## Calculated electron affinity, ionisation energy and band gap of sheets that contain selenium

Below are the calculated electron affinity, ionisation energy and band gap of 7 sheets that contain selenium. All values were obtained with LDA in GPAW. The geometries used here had been relaxed with r2SCAN+rVV10.

| crystal | form | electron affinity (eV) | ionisation energy (eV) | band gap (eV) |
|---|---|---|---|---|
| Sn2TeSe | 2 layers | 3.729 | 4.6 | 0.821 |
| Sb4Te3Se3 | 2 layers | 4.787 | 5.0 | 0.226 |
| Ge2TeSe | 2 layers | 3.686 | 4.6 | 0.891 |
| PtSnSe4 | single layer | 4.816 | 5.6 | 0.798 |
| GeSnSeS | 2 layers | 4.187 | 5.1 | 0.867 |
| Ge2Bi2Se5 | single layer | 5.101 | 5.7 | 0.595 |
| SnSe | 2 layers | 3.852 | 4.7 | 0.843 |

Where the band gap is larger, the electron affinity is usually smaller. GeSnSeS and Sn2TeSe run against this tendency: GeSnSeS has the larger band gap (0.867 eV against 0.821 eV), yet its electron affinity is larger (4.187 eV against 3.729 eV). For the 4 crystals that contain tin, the mean band gap is 0.832 eV. For the remaining crystals it is 0.571 eV.